Crystals that contain calcium: band gap, mean nearest-neighbour distance and density

For 6 crystals that contain calcium, the band gap, mean nearest-neighbour distance and density were calculated with PBE+D3(BJ). The calculations were done in SIESTA. The table shows the results. The calculations did not produce the mean atomic mass. It was worked out from the formula.

\begin{tabular}{lrrrr}
\hline
crystal & band gap (eV) & mean nearest-neighbour distance (Å) & density (g/cm³) & mean atomic mass (u) \\
\hline
CaCd2Sb2 (P-3m1) & 0.3 & 2.950 & 6.0 & 101.68 \\
CaCd2As2 (P-3m1) & 0.4 & 2.776 & 5.8 & 82.95 \\
CaCd2P2 (P-3m1) & 1.1 & 2.683 & 5.0 & 65.37 \\
CaCl2 (R-3m) & 5.1 & 2.753 & 2.3 & 36.99 \\
SrCaF4 (R-3m) & 6.9 & 2.402 & 3.7 & 33.95 \\
CaF2 (rutile) & 6.8 & 2.247 & 2.7 & 26.02 \\
\hline
\end{tabular}

Of all crystals in the table, CaCd2Sb2 has the largest mean nearest-neighbour distance, at 2.950 Å. CaF2 has the smallest mean nearest-neighbour distance, at 2.247 Å. When the mean nearest-neighbour distance is larger, the mean atomic mass is usually higher too. Comparing CaCl2 and CaCd2P2 shows an exception. The mean nearest-neighbour distance is larger for CaCl2 (2.753 Å) than for CaCd2P2 (2.683 Å). The mean atomic mass, however, is lower for CaCl2 (36.99 u) than for CaCd2P2 (65.37 u). One element changes down its group in the series CaCd2P2 2.683 Å, CaCd2As2 2.776 Å, CaCd2Sb2 2.950 Å. Along this series, the mean nearest-neighbour distance grows at each step.